# Density of states near the Fermi level and substitution energy in gallium-doped crystals, computed values

The table lists 10 gallium-doped crystals. For each one it gives the density of states near the Fermi level and substitution energy. All values were calculated with PBEsol in GPAW.

| crystal | crystal structure | defect | DOS within 0.4 eV of the Fermi level (states/eV per atom) | substitution energy (eV) |
|---|---|---|---|---|
| Si4GeC3 | Pm | Ga-doped, cell of 32 atoms | 0.1 | −0.470 |
| AlBSb2 | R3m | Ga-doped, cell of 28 atoms | 0.1 | −0.129 |
| Si2Ge3C | Cm | Ga-doped, cell of 36 atoms | 0.1 | −0.192 |
| Ge | R-3 | Ga-doped, cell of 32 atoms | 0.2 | 0.092 |
| Ru2SiGe | P4/mmm | Ga-doped, cell of 32 atoms | 0.2 | −0.456 |
| CoNiSi4 | R-3m | Ga-doped, cell of 24 atoms | 0.3 | 3.997 |
| ZrHfSi2 | P2_1/m | Ga-doped, cell of 32 atoms | 0.3 | 0.579 |
| Al3Co | Cu3Au type | Ga-doped, cell of 32 atoms | 0.4 | 0.278 |
| TaSiC2 | P3m1 | Ga-doped, cell of 36 atoms | 0.4 | 0.863 |
| La5Sb3 | P6_3/mcm | Ga-doped, cell of 32 atoms | 1.1 | 1.894 |

Compare the density of states near the Fermi level and substitution energy columns. Mostly, where the density of states near the Fermi level is higher, the substitution energy is higher too. The trend is not strict. For Ga-doped Ru2SiGe the density of states near the Fermi level is 0.2 states/eV per atom, for Ga-doped AlBSb2 it is 0.1 states/eV per atom. So Ga-doped Ru2SiGe has the higher density of states near the Fermi level. But the substitution energy of Ga-doped Ru2SiGe (−0.456 eV) is lower than that of Ga-doped AlBSb2 (−0.129 eV). Take the 4 crystals that contain germanium. On average, their substitution energy is −0.257 eV. The other crystals average 1.247 eV. The substitution energy is highest for Ga-doped CoNiSi4 (3.997 eV) and lowest for Ga-doped Si4GeC3 (−0.470 eV). We treat neutral defects only. The energies assume exchange of atoms with the pure elements.